# Density of states near the Fermi level and volume per atom of crystals of three elements

Below are the density of states near the Fermi level and volume per atom of 9 crystals of three elements. Each value was computed with r2SCAN+D3(BJ) in GPAW.

```json
[
  {"crystal": "ReMoS4", "structure": "Pm", "DOS within 0.2 eV of the Fermi level (states/eV per atom)": 0.5, "volume per atom (Å³)": 17.665},
  {"crystal": "ReWS4", "structure": "Cm", "DOS within 0.2 eV of the Fermi level (states/eV per atom)": 0.4, "volume per atom (Å³)": 17.768},
  {"crystal": "LiMg2Ag", "structure": "Heusler", "DOS within 0.2 eV of the Fermi level (states/eV per atom)": 0.3, "volume per atom (Å³)": 17.820},
  {"crystal": "LiMg2Hg", "structure": "Heusler", "DOS within 0.2 eV of the Fermi level (states/eV per atom)": 0.2, "volume per atom (Å³)": 18.660},
  {"crystal": "TaNbS4", "structure": "P-6m2", "DOS within 0.2 eV of the Fermi level (states/eV per atom)": 0.8, "volume per atom (Å³)": 19.538},
  {"crystal": "TaPtS4", "structure": "P2/m", "DOS within 0.2 eV of the Fermi level (states/eV per atom)": 0.5, "volume per atom (Å³)": 19.833},
  {"crystal": "NbTeS", "structure": "P-6m2", "DOS within 0.2 eV of the Fermi level (states/eV per atom)": 1.1, "volume per atom (Å³)": 22.686},
  {"crystal": "MgSiAs2", "structure": "P3m1", "DOS within 0.2 eV of the Fermi level (states/eV per atom)": 0.1, "volume per atom (Å³)": 23.659},
  {"crystal": "MgSiSb2", "structure": "P3m1", "DOS within 0.2 eV of the Fermi level (states/eV per atom)": 0.3, "volume per atom (Å³)": 30.206}
]
```

NbTeS has the highest density of states near the Fermi level in the table (1.1 states/eV per atom). The lowest density of states near the Fermi level is found for MgSiAs2 (0.1 states/eV per atom). Knowing the volume per atom of a crystal in this table does not allow a useful estimate of its density of states near the Fermi level. Averaged over the 5 crystals that contain sulfur, the density of states near the Fermi level is 0.7 states/eV per atom, compared with 0.2 states/eV per atom for the rest.